For 9 films that contain copper, surface energy, density of states near the Fermi level and work function were calculated with PBE using GPAW 26.7.0 and are tabulated below.

```
crystal          crystal structure    film  surface energy (J/m²)  DOS within 0.2 eV of the Fermi level (states/eV per atom)  work function (eV)
NiCu5(010)                    C2/m   7.2 Å                   1.59                                                      0.433               4.587
Ni3Cu2Sn2(001)                C2/m  14.5 Å                   1.05                                                      0.655               4.230
ScInCu2(110)               Heusler   6.8 Å                   1.27                                                      0.675               4.128
LiCu2P2(100)                I4/mmm   7.8 Å                   0.68                                                      0.352               4.220
CaCu2Si2(100)               I4/mmm   8.1 Å                   1.19                                                      0.413               4.097
CoNiCu(110)                   I4mm   8.8 Å                   2.05                                                      1.049               4.678
In4CuAg(100)                  I422   6.9 Å                   0.48                                                      0.442               4.022
Co3NiCu2(100)                 C2/m   6.2 Å                   1.77                                                      1.284               4.982
CuAgAu2Sn2(100)               Immm   4.0 Å                   0.74                                                      0.294               4.044
```

Surface energy and work function tend to rise together. Compared with Ni3Cu2Sn2(001), ScInCu2(110) has the higher surface energy (1.27 J/m² against 1.05 J/m²), yet its work function of 4.128 eV is smaller than the 4.230 eV of Ni3Cu2Sn2(001). At 4.982 eV, the work function of Co3NiCu2(100) is the largest work function in the table. At 4.022 eV, that of In4CuAg(100) is the smallest work function. Mean work function: 4.619 eV for the 4 crystals that contain nickel, 4.102 eV for the rest.